Calculated ionisation energy and band gap for films that contain aluminium

For 9 films that contain aluminium, the table gives the ionisation energy and band gap as calculated with HSE06@PBE in GPAW 26.7.0. Before these calculations, the crystal structures had been relaxed with PBEsol.

\begin{tabular}{lrrrr}
\hline
crystal & crystal structure & film & ionisation energy (eV) & band gap (eV) \\
\hline
NbAlO4(100) & C2/m & 5.8 Å & 8.819 & 5.8 \\
Li3AlGa2O6(010) & C2/m & 8.6 Å & 7.085 & 4.4 \\
AlGa5N6(10-10) & P31m & 9.5 Å & 6.800 & 3.4 \\
AlN(11-20) & wurtzite & 4.7 Å & 6.253 & 3.3 \\
Al2AsP(11-20) & R3m & 15.8 Å & 5.897 & 1.7 \\
Al6SbAs3P2(10-10) & P31m & 12.0 Å & 5.765 & 2.2 \\
AlGa2As3(100) & Imm2 & 10.1 Å & 5.437 & 1.4 \\
Al7Sb2As5(110) & – & 14 Å, Sb at the surface & 5.080 & 0.9 \\
AlBBiAs(11-20) & R3m & 7.9 Å & 4.866 & 1.0 \\
\hline
\end{tabular}

At 8.819 eV, the ionisation energy of NbAlO4(100) is the highest in the table. At 4.866 eV, that of AlBBiAs(11-20) is the lowest. Crystals with a larger band gap mostly have a higher ionisation energy as well.

Not all crystals follow this. Al6SbAs3P2(10-10) has a larger band gap than Al2AsP(11-20) (2.2 eV against 1.7 eV) but a lower ionisation energy (5.765 eV against 5.897 eV). Crystals that contain arsenic (5 in the table) average 5.409 eV in ionisation energy, the rest 7.239 eV.